Maximum atomic spin moment and Fermi velocity of crystals of three elements

This section reports calculated values of the maximum atomic spin moment and Fermi velocity for 7 crystals of three elements. All calculations were carried out in GPAW 26.7.0 at the SCAN level. The crystal structures had been relaxed with PBE beforehand.

```json
[
  {"crystal": "KTiS2", "structure": "R-3m", "max. spin moment of an atom (μB)": 0.7, "mean Fermi velocity (×10⁵ m/s)": 2.404},
  {"crystal": "TiGa2Ag", "structure": "Heusler", "max. spin moment of an atom (μB)": 1.0, "mean Fermi velocity (×10⁵ m/s)": 4.627},
  {"crystal": "AlCoCu", "structure": "P3m1", "max. spin moment of an atom (μB)": 1.6, "mean Fermi velocity (×10⁵ m/s)": 4.367},
  {"crystal": "AlCoAg", "structure": "P3m1", "max. spin moment of an atom (μB)": 1.6, "mean Fermi velocity (×10⁵ m/s)": 4.755},
  {"crystal": "AlCoNi", "structure": "P3m1", "max. spin moment of an atom (μB)": 1.7, "mean Fermi velocity (×10⁵ m/s)": 3.099},
  {"crystal": "CoBC", "structure": "P-6m2", "max. spin moment of an atom (μB)": 1.8, "mean Fermi velocity (×10⁵ m/s)": 3.442},
  {"crystal": "CrCdTe2", "structure": "R3m", "max. spin moment of an atom (μB)": 3.6, "mean Fermi velocity (×10⁵ m/s)": 3.808}
]
```

The highest Fermi velocity in the table belongs to AlCoAg (4.755 ×10⁵ m/s), whereas the lowest Fermi velocity is found for KTiS2 (2.404 ×10⁵ m/s). For the crystals considered here, the maximum atomic spin moment and the Fermi velocity vary largely independently of each other.